Sheets that contain lithium and their calculated mean nearest-neighbour distance and energy above the bulk

Each row is one of 8 sheets that contain lithium, and the columns give the mean nearest-neighbour distance and energy above the bulk. The numbers are calculated, using MACE-MPA-0+D3(BJ) as implemented in MACE 0.3.16.

```
crystal              form  mean nearest-neighbour distance (Å)  energy above the bulk (J/m²)
Li2TeO3          2 layers                                1.902                         0.394
Li4I2O           3 layers                                2.220                         0.497
Li2ReCl6         2 layers                                2.414                         0.199
LiHf2CuSe5   single layer                                2.564                         0.640
NaLiNb2Br12      2 layers                                2.568                         0.304
LiBiBr2Cl2       2 layers                                2.645                         0.197
LiSbSe2      single layer                                2.676                         0.647
LiAuI4           2 layers                                2.709                         0.276
```

Sorting by mean nearest-neighbour distance tells you little about the energy above the bulk. The two don't follow each other in any obvious way in this set. The energy above the bulk is highest for LiSbSe2 (0.647 J/m²) and lowest for LiBiBr2Cl2 (0.197 J/m²).